For 18 films with (001) faces, the mean nearest-neighbour distance and density of states near the Fermi level are given in the following table. The values were obtained from calculations with PBE in Quantum ESPRESSO 7.5.

| crystal | crystal structure | film | mean nearest-neighbour distance (Å) | DOS within 0.2 eV of the Fermi level (states/eV per atom) |
|---|---|---|---|---|
| Ge3S2O4(001) | – | 9 Å, S at the surface | 1.92 | 0.08 |
| TiC(001) | rock salt | 10.8 Å | 2.13 | 0.15 |
| HfC(001) | rock salt | 20.9 Å | 2.29 | 0.11 |
| Ti2FeS4(001) | C2/m | 5.3 Å | 2.39 | 0.92 |
| NiMo(001) | P4/nmm | 10.9 Å | 2.51 | 1.58 |
| W2MoSi6(001) | Immm | 14.5 Å | 2.59 | 0.43 |
| In2Ni3Bi2(001) | C2/m | 10.4 Å | 2.60 | 0.68 |
| ScP(001) | rock salt | 8.0 Å | 2.61 | 0.11 |
| Cu2Sb(001) | P4/nmm | 12.3 Å | 2.61 | 0.40 |
| TiAlMo2(001) | – | 10 Å, Al at the surface | 2.66 | 0.82 |
| Fe2CuAuSb2(001) | – | 8 Å, Sb at the surface | 2.70 | 1.10 |
| CuAuSn(001) | I4/mmm | 13.0 Å | 2.75 | 0.34 |
| BaCaSi2(001) | – | 8 Å, Ba at the surface | 2.75 | 0.53 |
| AuSn4(001) | – | 10 Å, Sn at the surface | 2.83 | 0.48 |
| ZrTe(001) | Pnma | 10.6 Å | 2.88 | 0.90 |
| CdAg2(001) | Immm | 18.0 Å | 2.92 | 0.31 |
| NaHg(001) | Cmcm | 5.3 Å | 3.15 | 0.38 |
| In(001) | bcc | 13.3 Å | 3.29 | 0.64 |

- Of all crystals in the table, NiMo(001) has the highest density of states near the Fermi level, 1.58 states/eV per atom, while Ge3S2O4(001) has the lowest density of states near the Fermi level, 0.08 states/eV per atom.
- The mean nearest-neighbour distance does not follow the density of states near the Fermi level in any clear way for the crystals listed here.
- For the 3 crystals that contain molybdenum, the density of states near the Fermi level averages 0.94 states/eV per atom. The remaining crystals average 0.48 states/eV per atom.